Calculated density and mean nearest-neighbour distance for crystals that contain gallium

What follows is a table of 15 crystals that contain gallium. The density and mean nearest-neighbour distance in it were calculated at the PBE level with VASP. Only the mean atomic mass is not a result of the calculations, since it is just the formula weight divided by the number of atoms.

| crystal | structure | density (g/cm³) | mean nearest-neighbour distance (Å) | mean atomic mass (u) |
|---|---|---|---|---|
| AlGaCuO4 | R3m | 4.99 | 1.915 | 32.04 |
| AlGa4N5 | R3m | 5.41 | 1.947 | 37.59 |
| AlGaAsN | I-4m2 | 4.65 | 2.117 | 46.41 |
| Ga4P3N | Cm | 4.35 | 2.189 | 48.23 |
| YGa4N5 | R-3m | 6.75 | 2.192 | 43.78 |
| Sc3GaN4 | Pm-3m | 4.82 | 2.239 | 32.58 |
| Ga4N | Pm-3m | 5.82 | 2.367 | 58.58 |
| AlGa3Au2P6 | Cm | 5.39 | 2.372 | 67.99 |
| ZnGaS2Cl | P2/m | 3.66 | 2.408 | 46.93 |
| AlGaIn2AsP3 | Pm | 4.23 | 2.461 | 61.77 |
| GaInAsP | P1 | 4.83 | 2.475 | 72.61 |
| ScGaAs2 | P3m1 | 4.14 | 2.539 | 66.13 |
| Lu3Ga5Ni | P-62m | 9.29 | 2.683 | 103.58 |
| AlGaIn2Sb4 | Fmm2 | 5.08 | 2.740 | 101.67 |
| Ga2BiSb | P4mm | 7.31 | 2.886 | 117.55 |

There is a general tendency for the mean atomic mass to be higher when the mean nearest-neighbour distance is larger, but it is a tendency, not a strict rule. Sc3GaN4 and AlGaAsN go against the trend. The mean nearest-neighbour distance is larger for Sc3GaN4 (2.239 Å versus 2.117 Å), but the mean atomic mass of Sc3GaN4 (32.58 u) is lower than that of AlGaAsN (46.41 u).